For 10 crystals that contain tin, the minimum direct gap, mean nearest-neighbour distance, Young's modulus and elastic constant C44 were computed at the r2SCAN+D3(BJ) level with VASP. The values are given in the table.

| crystal | structure | minimum direct gap (eV) | mean nearest-neighbour distance (Å) | Young's modulus (GPa) | C44 (GPa) |
|---|---|---|---|---|---|
| SnSe2 | R-3m | 0.8 | 2.7120 | 46.11 | 7.11 |
| SnC | zinc blende | 1.0 | 2.1838 | 228.31 | 124.90 |
| MgSnAs2 | I-42d | 1.1 | 2.6020 | 65.62 | 35.76 |
| SnI4 | P-43m | 1.3 | 2.6845 | 8.70 | 4.14 |
| AlSnPS | P3m1 | 1.3 | 2.4219 | 52.97 | 10.94 |
| SnSeS | P-3m1 | 1.3 | 2.6410 | 53.13 | 9.34 |
| SnSe2 | CdI2 type | 1.5 | 2.7125 | 49.65 | 9.13 |
| HfSnS4 | P3m1 | 2.1 | 2.5506 | 58.36 | 7.80 |
| SnBr4 | P-43m | 2.4 | 2.4560 | 9.95 | 4.61 |
| SnCl4 | P-43m | 3.4 | 2.2980 | 12.43 | 5.97 |

The Young's modulus tended to rise with the elastic constant C44. Against this tendency, the elastic constant C44 of AlSnPS (10.94 GPa) exceeded that of HfSnS4 (7.80 GPa), while the Young's modulus of AlSnPS, at 52.97 GPa, was lower than that of HfSnS4, at 58.36 GPa. Among these crystals, the elastic constant C44 was highest for SnC, with 124.90 GPa, and lowest for SnI4, with 4.14 GPa.